Minimum direct gaps of crystals of space group P4/mmm from calculation

We calculated the minimum direct gaps of 10 crystals of space group P4/mmm with WC in GPAW. The results are collected in the table. The crystal structures were relaxed beforehand with r2SCAN. The column with the mean atomic mass follows from the formula alone.

| crystal | minimum direct gap (eV) | mean atomic mass (u) |
|---|---|---|
| Mg3ZnO4 | 3.585 | 25 |
| Ca2ScNbO6 | 1.381 | 31 |
| Mg3ZnS4 | 1.577 | 33 |
| Sr2TaAlO6 | 1.619 | 48 |
| Mg3ZnSe4 | 0.702 | 57 |
| CsCd4P3 | 0.414 | 84 |
| CsGeI2Br | 0.444 | 108 |
| CsSnI2Br | 0.282 | 117 |
| CsPbI2Br | 1.320 | 135 |
| GePb3Te4 | 0.510 | 151 |

In general, the minimum direct gap is smaller where the mean atomic mass is higher. The tendency fails for CsPbI2Br and CsCd4P3. Although CsPbI2Br has the higher mean atomic mass, 135 u against 84 u, its minimum direct gap of 1.320 eV is larger than the 0.414 eV of CsCd4P3. Ca2ScNbO6 and Sr2TaAlO6 form another exception. Although Sr2TaAlO6 has the higher mean atomic mass of the two, at 48 u compared with 31 u, its minimum direct gap of 1.619 eV is larger than the 1.381 eV of Ca2ScNbO6. The series CsGeI2Br 0.444 eV, CsSnI2Br 0.282 eV, CsPbI2Br 1.320 eV differs in one element only, taken down its group, but the minimum direct gap shows no consistent direction. Crystals that contain oxygen, 3 in this table, reach a mean minimum direct gap of 2.195 eV. The remaining crystals have a mean of 0.750 eV. Of the crystals listed, Mg3ZnO4 has the largest minimum direct gap (3.585 eV) and CsSnI2Br the smallest (0.282 eV). The calculations leave open whether all of these crystals can be made. Some of them have only been proposed on paper.